Below are net spin moments per atom for 9 crystals of three elements, as obtained from calculations with revPBE in Quantum ESPRESSO 7.5. The geometries were taken from a previous relaxation with PBEsol. The column for mean atomic mass is computed from the formula alone.

```
crystal                mean atomic mass (u)  net moment per atom (μB)
HfCoSi (half-Heusler)                 88.50                     0.274
Hg2Re2O7 (Fd-3m)                      80.51                     0.124
CrWN2 (P-62m)                         65.96                     0.384
TaCrN2 (R-3m)                         65.24                     0.468
NbCrN2 (R-3m)                         43.23                     0.492
FeCo3Si4 (R3)                         43.12                     0.116
VFe7B4 (Cmm2)                         40.42                     0.818
Fe2NF (R-3m)                          36.17                     0.753
MgCoO2 (P3m1)                         28.81                     0.750
```

Where the net spin moment per atom is larger, the mean atomic mass is usually lower. CrWN2 and FeCo3Si4 do not follow this tendency. CrWN2 has the larger net spin moment per atom (0.384 μB against 0.116 μB), but its mean atomic mass is higher (65.96 u against 43.12 u). The net spin moment per atom ranges from 0.116 μB for FeCo3Si4 to 0.818 μB for VFe7B4.